Below are calculated maximum atomic spin moment and gap between filled and empty levels for 8 point defects in crystals that contain chlorine. Method: PBE, program: CP2K 2026.2. Before these calculations, the structures had been relaxed with r2SCAN.

<table>
<tr><th>crystal</th><th>crystal structure</th><th>defect</th><th>max. spin moment of an atom (μB)</th><th>gap between filled and empty levels (eV)</th></tr>
<tr><td>Cu2WP2Cl2</td><td>–</td><td>Nb-doped, sheet, cell of 28 atoms</td><td>0.4</td><td>0.3</td></tr>
<tr><td>RbNiCl3</td><td>P6_3/mmc</td><td>Rb vacancy, cell of 29 atoms</td><td>1.3</td><td>0.0</td></tr>
<tr><td>CsCl</td><td>CsCl type</td><td>F interstitial, cell of 33 atoms</td><td>0.4</td><td>0.9</td></tr>
<tr><td>LiCl</td><td>rock salt</td><td>Mg-doped, cell of 54 atoms</td><td>1.0</td><td>0.3</td></tr>
<tr><td>KClO3</td><td>P2_1/m</td><td>Te-doped, cell of 40 atoms</td><td>0.3</td><td>0.8</td></tr>
<tr><td>LaCl3</td><td>P6_3/m</td><td>Cl vacancy, cell of 23 atoms</td><td>0.4</td><td>0.5</td></tr>
<tr><td>KNaCl2</td><td>P4/mmm</td><td>Te-doped, cell of 32 atoms</td><td>0.9</td><td>0.4</td></tr>
<tr><td>Cs2ReCl6</td><td>Fm-3m</td><td>Cs vacancy, cell of 35 atoms</td><td>2.3</td><td>0.0</td></tr>
</table>

The Cs vacancy in Cs2ReCl6 has the largest maximum atomic spin moment in the table at 2.3 μB, and Te-doped KClO3 the smallest at 0.3 μB. On the whole, gap between filled and empty levels goes down as maximum atomic spin moment goes up: where the maximum atomic spin moment is larger, the gap between filled and empty levels tends to be smaller. Te-doped KNaCl2 and Nb-doped Cu2WP2Cl2 go against this. Te-doped KNaCl2 has the larger maximum atomic spin moment of the two (0.9 μB against 0.4 μB), yet its gap between filled and empty levels is larger: 0.4 eV against 0.3 eV.